The mean nearest-neighbour distance and density of crystals of three elements

We calculated the mean nearest-neighbour distance and density of 11 crystals of three elements with rev-vdW-DF2 in VASP, and the results are listed below. We did not calculate the mean atomic mass. It is simply worked out from the chemical formula.

| crystal | mean nearest-neighbour distance (Å) | density (g/cm³) | mean atomic mass (u) |
|---|---|---|---|
| WSO (P-6m2) | 2.24 | 8.8 | 77 |
| GaInS2 (P-6m2) | 2.45 | 4.3 | 62 |
| Mo3SnS8 (P-6m2) | 2.46 | 4.9 | 55 |
| HfTiSe4 (P2/m) | 2.59 | 6.5 | 90 |
| TaNb3Se8 (R3m) | 2.60 | 6.9 | 91 |
| In6Se5S (Cm) | 2.64 | 5.3 | 93 |
| Re4Te7S (P3m1) | 2.66 | 9.4 | 139 |
| TaNbAl10 (P312) | 2.80 | 4.6 | 45 |
| HfMoTe4 (P-6m2) | 2.81 | 7.9 | 131 |
| In2BiAs (P4mm) | 2.93 | 7.8 | 128 |
| Pb2TeSe (P2_1/m) | 3.12 | 8.1 | 155 |

The mean atomic mass and the mean nearest-neighbour distance mostly go up together in this table: a higher mean atomic mass usually comes with a larger mean nearest-neighbour distance. Not every crystal fits, though. HfTiSe4 has a higher mean atomic mass than TaNbAl10 (90 u against 45 u), yet a smaller mean nearest-neighbour distance (2.59 Å against 2.80 Å).

WSO and Mo3SnS8 also go against the trend: WSO has the higher mean atomic mass (77 u against 55 u), yet its mean nearest-neighbour distance of 2.24 Å is smaller than the 2.46 Å of Mo3SnS8. Of all the crystals in the table, Pb2TeSe has the largest mean nearest-neighbour distance at 3.12 Å, while WSO has the smallest mean nearest-neighbour distance at 2.24 Å.